Calculated density and lattice parameter a for crystals of space group Pnnm

Here are 8 crystals of space group Pnnm with their density and lattice parameter a. The values come from PET-MAD-S 1.6+D3(BJ) calculations run in UPET 0.3.1. The mean atomic mass is simply taken from each formula and isn't part of the calculated results.

| crystal | density (g/cm³) | mean atomic mass (u) | a (Å) |
|---|---|---|---|
| CN | 3.5 | 13.01 | 3.940 |
| GaTeCl | 4.4 | 77.59 | 5.873 |
| MgNb2S4 | 4.5 | 48.34 | 5.774 |
| InSe | 6.1 | 96.90 | 4.699 |
| RuP2 | 6.3 | 54.34 | 5.107 |
| Bi2S3 | 6.7 | 102.83 | 3.933 |
| RuAs2 | 8.3 | 83.64 | 5.427 |
| RuSb2 | 9.0 | 114.86 | 5.969 |

Lattice parameter a and density don't follow each other in any obvious way here. With only one element changing down its group, the lattice parameter a goes up step by step: RuP2 5.107 Å, RuAs2 5.427 Å, RuSb2 5.969 Å. With lattice parameter a values of 3.940 Å and 3.933 Å, CN and Bi2S3 are almost level. Their density is not, at 3.5 g/cm³ for CN and 6.7 g/cm³ for Bi2S3.